Calculated values of substitution energy and maximum gap near the Fermi level for 10 point defects in crystals that contain tungsten are collected in the table. The calculations used r2SCAN+D3(BJ) in VASP.

| crystal | crystal structure | defect | substitution energy (eV) | max. gap near the Fermi level (eV) |
|---|---|---|---|---|
| W2Mo2Se3S5 | P3m1 | Cl-doped, cell of 36 atoms | 1.583 | 0.75 |
| W2Mo2Se7S | Pm | As-doped, cell of 24 atoms | 1.558 | 0.70 |
| W2TeSeS2 | P3m1 | Mo-doped, cell of 24 atoms | −0.484 | 0.67 |
| W3MoS8 | Pmm2 | Nb-doped, cell of 24 atoms | −0.865 | 0.54 |
| WMo3Se2S6 | Cm | Ta-doped, cell of 24 atoms | −0.503 | 0.44 |
| WMoS4 | P-3m1 | P-doped, cell of 48 atoms | 1.931 | 0.36 |
| WMoTe2S2 | Cm | Al-doped, cell of 36 atoms | 2.733 | 0.36 |
| WMoTeS3 | P3m1 | Sb-doped, cell of 24 atoms | 4.555 | 0.25 |
| WMo3S8 | Imm2 | Bi-doped, cell of 24 atoms | 6.706 | 0.21 |
| WSe2 | P6_3/mmc | Ir-doped, cell of 24 atoms | 2.995 | 0.21 |

In most cases, the substitution energy is lower where the maximum gap near the Fermi level is larger. Against the trend, the substitution energy of Cl-doped W2Mo2Se3S5 (1.583 eV) is higher than that of Nb-doped W3MoS8 (−0.865 eV), even though the maximum gap near the Fermi level of Cl-doped W2Mo2Se3S5 is larger, 0.75 eV against 0.54 eV. In As-doped W2Mo2Se7S versus Ta-doped WMo3Se2S6 the tendency breaks down too. Although As-doped W2Mo2Se7S has the larger maximum gap near the Fermi level, at 0.70 eV against 0.44 eV, the substitution energy of As-doped W2Mo2Se7S (1.558 eV) is higher than that of Ta-doped WMo3Se2S6 (−0.503 eV). On average, the maximum gap near the Fermi level is 0.55 eV for the 5 crystals that contain selenium and 0.34 eV for the others. All defects here are neutral. Their energies refer to atoms exchanged with the pure elements.